Band gap, electron affinity and ionisation energy of films with (110) faces that contain oxygen

The table below gives the calculated band gap, electron affinity and ionisation energy of 10 films with (110) faces that contain oxygen, obtained with HSE06@PBE in GPAW. Before the calculations, the structures were relaxed using PBE.

| crystal | crystal structure | film | band gap (eV) | electron affinity (eV) | ionisation energy (eV) |
|---|---|---|---|---|---|
| In2Si2O7(110) | C2/m | 10.5 Å | 3.858 | 4.80 | 8.65 |
| Ge2N2O(110) | Imm2 | 11.8 Å | 2.915 | 4.81 | 7.72 |
| ZnO(110) | zinc blende | 9.8 Å | 2.699 | 4.81 | 7.50 |
| ZrSiO4(110) | F-43m | 11.7 Å | 2.895 | 3.94 | 6.83 |
| Ta2O5(110) | Cmmm | 3.7 Å | 4.677 | 3.34 | 8.02 |
| LiGaO2(110) | P4/mmm | 4.2 Å | 2.777 | 4.39 | 7.17 |
| SiO2(110) | rutile | 9.0 Å | 5.490 | 3.64 | 9.13 |
| Zn2CdO3(110) | – | 10 Å, Cd at the surface | 1.793 | 4.82 | 6.61 |
| Li2O(110) | antifluorite | 14.7 Å | 4.864 | 1.29 | 6.16 |
| HfSiO4(110) | F-43m | 11.7 Å | 2.571 | 4.25 | 6.82 |

The largest band gap belongs to SiO2(110) (5.490 eV), the smallest band gap to Zn2CdO3(110) (1.793 eV). The band gap generally runs against the electron affinity: where one is larger, the other is usually smaller. Compare Ge2N2O(110) and HfSiO4(110): 4.81 eV against 4.25 eV for the electron affinity, but 2.915 eV against 2.571 eV for the band gap, so the band gap of Ge2N2O(110) is larger despite its larger electron affinity. Although their electron affinities are close, at 4.80 eV for In2Si2O7(110) and 4.82 eV for Zn2CdO3(110), the band gaps differ clearly: 3.858 eV against 1.793 eV.